Crystals of space group I-4m2 that contain tellurium, calculated lattice parameter a, effective electron mass and effective hole mass

Lattice parameter a, effective electron mass and effective hole mass were calculated for 7 crystals of space group I-4m2 that contain tellurium with LDA in SIESTA 5.4.2 and are collected below.

| crystal | a (Å) | electron mass (mₑ) | hole mass (mₑ) |
|---|---|---|---|
| Al2CuAsTe2 | 4.13 | 0.22 | 0.3 |
| Mg5TeSe4 | 4.25 | 0.18 | 0.7 |
| MgScTe2I | 4.27 | 0.46 | 0.9 |
| MgCd2Te3 | 4.55 | 0.10 | 0.2 |
| ZnCd2Te3 | 4.41 | 0.06 | 0.2 |
| Mg2CdHg2Te5 | 4.59 | 0.06 | 0.2 |
| Zn3Te2Se | 4.20 | 0.08 | 0.2 |

3 crystals contain cadmium. Their mean effective electron mass is 0.07 mₑ, against 0.24 mₑ for the rest. Where the effective electron mass is larger, the effective hole mass is mostly larger too. Counterexample: effective electron mass of Al2CuAsTe2 is larger than that of Mg5TeSe4 (0.22 mₑ, 0.18 mₑ), yet the effective hole mass of Al2CuAsTe2 is smaller (0.3 mₑ, 0.7 mₑ).